# Density of states near the Fermi level and work function of films that contain cadmium

For 10 films that contain cadmium, the table reports the density of states near the Fermi level and work function. These are calculated values: the unnamed code was used with r2SCAN throughout. The calculations use structures that had first been relaxed with PBE.

```
crystal          crystal structure                     film  DOS within 0.2 eV of the Fermi level (states/eV per atom)  work function (eV)
CdSnTe3(11-20)                 R3m                    6.6 Å                                                      0.447               5.028
Cd3TeS2(11-20)               P-3m1                    6.0 Å                                                      0.360               5.011
Mn3CdTe4(10-10)              P-3m1                    7.3 Å                                                      0.505               4.915
Cd2Ni3Sn2(001)                C2/m                    9.8 Å                                                      0.679               4.300
Hf4CdPt(100)                  C2/m                   17.3 Å                                                      0.819               4.241
Cd2Ag15Pd3(100)                  –  10 Å, Cd at the surface                                                      0.334               4.130
Hf3NbCdPt(100)                   –  12 Å, Nb at the surface                                                      0.997               4.111
ZrHf3CdPt(100)                   –  12 Å, Zr at the surface                                                      1.172               4.039
Hf3TaCdPt(100)                   –  12 Å, Ta at the surface                                                      1.065               4.030
Hf4CdPd(100)                  C2/m                   17.8 Å                                                      0.999               3.988
```

Looking at the density of states near the Fermi level and the work function side by side, one tends to fall as the other rises. Mn3CdTe4(10-10) and Cd2Ag15Pd3(100) go against this tendency. The density of states near the Fermi level of Mn3CdTe4(10-10) (0.505 states/eV per atom) is higher than that of Cd2Ag15Pd3(100) (0.334 states/eV per atom), yet its work function (4.915 eV) is larger than the work function of Cd2Ag15Pd3(100) (4.130 eV).

Another case is ZrHf3CdPt(100), whose density of states near the Fermi level of 1.172 states/eV per atom is higher than the 0.999 states/eV per atom of Hf4CdPd(100), while its work function, 4.039 eV, is larger than the 3.988 eV of Hf4CdPd(100). The mean density of states near the Fermi level is 1.010 states/eV per atom for the 5 crystals that contain hafnium and 0.465 states/eV per atom for all the others. Of all crystals in the table, ZrHf3CdPt(100) has the highest density of states near the Fermi level (1.172 states/eV per atom) and Cd2Ag15Pd3(100) the lowest (0.334 states/eV per atom).